## Crystals of space group P-3m1 that contain oxygen: band gaps

This page collects 10 crystals of space group P-3m1 that contain oxygen together with their band gaps, which we calculated with LAK using VASP. These calculations start from structures that had already been relaxed with PBEsol. Note on the columns: the mean atomic mass follows from the formula alone and does not depend on the calculations.

```
crystal	mean atomic mass (u)	band gap (eV)
LuGa2InO6	52.5	2.8
ScAl2InO6	31.0	3.9
WMo2O9	43.3	0.5
Ho2SeO2	88.2	1.4
W2MoO9	50.6	0.7
BaSr2Mn3O9	41.4	0.0
Ho2TeO2	97.9	0.0
Nb3SnPb2O9	63.7	0.0
BaSr2Sn3O9	54.2	2.5
Ga3InCu4O8	44.1	1.1
```

The 3 crystals that contain indium have a mean band gap of 2.6 eV, while the others average 0.7 eV. We could not find any clear connection between the band gap and the mean atomic mass in these crystals.